## How crystals of space group P-4m2 compare in lattice parameter a and isotopically pure lattice thermal conductivity at 300 K

Calculations with PET-MAD-S 1.6 in UPET 0.3.1 supply the lattice parameter a and isotopically pure lattice thermal conductivity at 300 K of 10 crystals of space group P-4m2, which the following table sets side by side. We take the mean atomic mass straight from each formula rather than from the calculations.

| crystal | a (Å) | mean atomic mass (u) | lattice thermal conductivity at 300 K, single isotopes (W/(m K)) |
|---|---|---|---|
| Cd4Te3Se | 4.5594 | 113.93 | 4.22 |
| Zn4Te3Se | 4.2427 | 90.41 | 15.76 |
| Zn2TeSe | 4.1648 | 84.33 | 16.33 |
| AlInAs2 | 4.1548 | 72.91 | 25.62 |
| Zn2SeS | 3.9112 | 60.45 | 20.31 |
| Ga4AsP3 | 3.8915 | 55.84 | 41.54 |
| GaBAs2 | 3.6578 | 57.59 | 67.08 |
| ScAlN2 | 3.2598 | 24.99 | 90.30 |
| MgZnO2 | 3.2418 | 30.42 | 44.79 |
| InBN2 | 2.9252 | 38.41 | 30.78 |

No crystal here has an isotopically pure lattice thermal conductivity at 300 K above that of ScAlN2, 90.30 W/(m K), and none falls below that of Cd4Te3Se, 4.22 W/(m K). Crystals with a higher mean atomic mass mostly have a lower isotopically pure lattice thermal conductivity at 300 K. With a mean atomic mass of 57.59 u, GaBAs2 outranks InBN2 at 38.41 u. Its isotopically pure lattice thermal conductivity at 300 K, however, comes out higher: 67.08 W/(m K) for GaBAs2 against 30.78 W/(m K) for InBN2. The mean isotopically pure lattice thermal conductivity at 300 K reaches 14.15 W/(m K) in the 4 crystals that contain selenium and 50.02 W/(m K) in the remaining crystals.